# Calculated maximum atomic spin moment, distance to the site's neighbours and gap between filled and empty levels of selenium-doped crystals that contain oxygen

The table below holds the maximum atomic spin moment, distance to the site's neighbours and gap between filled and empty levels of 13 selenium-doped crystals that contain oxygen, obtained from PBEsol calculations performed in VASP 6.6.1.

```
crystal     crystal structure                                                               defect  max. spin moment of an atom (μB)  mean distance to neighbours (Å)  gap between filled and empty levels (eV)
Na3ClO                  Pm-3m                                           Se-doped, cell of 40 atoms                              0.15                             3.11                                      0.00
Pb2CBr2O3              P4/mbm                                           Se-doped, cell of 32 atoms                              0.36                             3.47                                      0.00
CsClO3                    R3m                                           Se-doped, cell of 35 atoms                              0.19                             1.68                                      0.63
Li3ClO                  Pm-3m                                           Se-doped, cell of 40 atoms                              0.24                             2.70                                      0.00
CaH12I2O6                P321                                           Se-doped, cell of 42 atoms                              0.44                             2.40                                      0.24
YClO                   P4/nmm  Se-doped, −1.5% biaxial strain in the (001) plane, cell of 24 atoms                              0.41                             3.31                                      0.05
Na6BrClO2               Fm-3m                                           Se-doped, cell of 40 atoms                              0.14                             3.11                                      0.00
LiH2BrO                  Cmcm                                           Se-doped, cell of 40 atoms                              0.45                             2.29                                      0.00
MnH4Cl2O2                C2/m                                           Se-doped, cell of 36 atoms                              4.45                             2.15                                      0.07
NaClO3                 P2_1/m                                           Se-doped, cell of 30 atoms                              0.22                             1.68                                      0.50
KZn2BCl2O3                R32                                           Se-doped, cell of 36 atoms                              0.49                             2.33                                      0.00
LiBrO4                      –                                    Se-doped, sheet, cell of 24 atoms                              0.19                             1.66                                      0.17
AlH6ClO4                 C2/c                                           Se-doped, cell of 48 atoms                              0.51                             2.27                                      0.44
```

Crystals with a larger gap between filled and empty levels tend to have a smaller distance to the site's neighbours. The trend does not hold for Se-doped YClO and Se-doped LiH2BrO. Although the gap between filled and empty levels of Se-doped YClO is larger (0.05 eV versus 0.00 eV), its distance to the site's neighbours, 3.31 Å, is larger than that of Se-doped LiH2BrO, 2.29 Å.